The density and volume per atom of crystals that contain silicon

For 13 crystals that contain silicon, the density and volume per atom were calculated with PET-OMat-S using UPET 0.3.1, and the results are collected in the following table.

```
crystal	density (g/cm³)	volume per atom (Å³)
ZnAl6SiN8 (Pm)	3.59	10.6
Zr3Si3N8 (R-3m)	5.02	11.1
HfCo6Si2Ge4 (P-6m2)	8.79	12.8
VW2Si6 (Immm)	8.07	13.4
WMo2Si6 (C222)	7.41	13.6
IrSi (P2_13)	13.43	13.6
TiNiSiGe (Pmn2_1)	6.20	13.9
Ru2ReSi (Heusler)	12.41	13.9
NbWSi4 (Amm2)	7.45	14.5
Hf2CoNiPt2Si4 (Cm)	11.04	14.7
NiIr2Si6 (Immm)	7.61	14.8
Si4Sn (C2)	3.34	23.0
ZrSiO4 (P-6m2)	2.14	23.7
```

At one end of the range lies IrSi, with a density of 13.43 g/cm³. At the other lies ZrSiO4, with 2.14 g/cm³. As far as this table shows, the volume per atom cannot be told from the density. Density follows from two quantities: the mean atomic mass and the volume per atom. Dividing the first, in u, by the second, in Å³, and multiplying by 1.6605 yields g/cm³.